The table below lists the transverse speed of sound, elastic constant C11 and elastic constant C12 of 14 crystals of space group P3m1, all calculated with PBE in the unnamed code.

\begin{tabular}{lrrr}
\hline
crystal & transverse speed of sound (km/s) & C11 (GPa) & C12 (GPa) \\
\hline
Sn2PbTe2Se & 1.283 & 66.2 & 21 \\
In3Sb2As & 1.922 & 69.0 & 27 \\
Al3GaIn2Sb6 & 2.242 & 77.8 & 30 \\
Cd6TeSe5 & 1.604 & 61.8 & 36 \\
Zn3TeS2 & 2.456 & 99.4 & 36 \\
Al3GaIn2As6 & 2.704 & 106.1 & 39 \\
AlInP2 & 3.208 & 122.5 & 48 \\
Al3GaIn2P6 & 3.401 & 129.6 & 49 \\
Si5C & 5.003 & 162.6 & 51 \\
ZnCdO2 & 2.089 & 133.7 & 80 \\
MgZn2O3 & 3.059 & 201.5 & 95 \\
Al3GaIn2N6 & 4.042 & 275.8 & 103 \\
SrCeO3 & 2.098 & 167.8 & 122 \\
WSi3C4 & 4.983 & 447.2 & 122 \\
\hline
\end{tabular}

The highest transverse speed of sound here belongs to Si5C, at 5.003 km/s. The lowest transverse speed of sound belongs to Sn2PbTe2Se, at 1.283 km/s. There is a general tendency for the transverse speed of sound to be higher where the elastic constant C11 is higher, with some exceptions. SrCeO3 doesn't fit that tendency. Its elastic constant C11 is higher than that of AlInP2 (167.8 GPa against 122.5 GPa), yet its transverse speed of sound is lower (2.098 km/s against 3.208 km/s). For the 3 crystals that contain tellurium, the mean transverse speed of sound is 1.781 km/s. For all the others it is 3.159 km/s.